This table collects calculated ionisation energy, band gap and electron affinity for 6 films with (001) faces. The calculations were carried out in VASP with PBE. The crystal structures had already been relaxed with PBEsol before these calculations were done.

```
crystal      crystal structure              film  ionisation energy (eV)  band gap (eV)  electron affinity (eV)
Si(001)                diamond  21.7 Å, H-capped                     4.8          0.793                    4.01
ZrGeO4(001)             I4_1/a            13.2 Å                     7.5          3.952                    3.56
TiO2(001)                 Pnma            13.5 Å                     6.6          2.631                    3.98
LuVO4(001)              I4_1/a            11.0 Å                     7.3          2.519                    4.83
SiO2(001)             P4_12_12             7.0 Å                     8.1          3.520                    4.55
HfO2(001)               rutile             9.6 Å                     6.0          3.980                    2.07
```

Crystals whose electron affinity is larger mostly turn out to have a smaller band gap. One exception concerns LuVO4(001) and Si(001). The electron affinity is larger for LuVO4(001) (4.83 eV) than for Si(001) (4.01 eV), while the band gap of LuVO4(001), at 2.519 eV, is larger than that of Si(001), at 0.793 eV.